### Results for crystals that contain hafnium: densities of states near the Fermi level

Below are 6 crystals that contain hafnium. Their densities of states near the Fermi level come from calculations with WC, run in GPAW 26.7.0. These results rest on structures relaxed with PBE, which is another method than the one used here. Unlike the other columns, the mean atomic mass was not computed. It is simply read off from the formula.

```
crystal           DOS within 0.2 eV of the Fermi level (states/eV per atom)  mean atomic mass (u)
HfSiTe (P4/nmm)                                                        0.24                 111.4
ZrHfSi2 (P2_1/m)                                                       0.24                  81.5
ZrHfN2 (P4/mmm)                                                        0.32                  74.4
HfNbC2 (Pmmn)                                                          0.32                  73.9
HfNb3Si3Ge (Pm)                                                        0.57                  76.8
Hf2GeSn (P3m1)                                                         0.84                 137.1
```

Knowing the mean atomic mass of a crystal here tells us little about its density of states near the Fermi level. The two are not clearly related.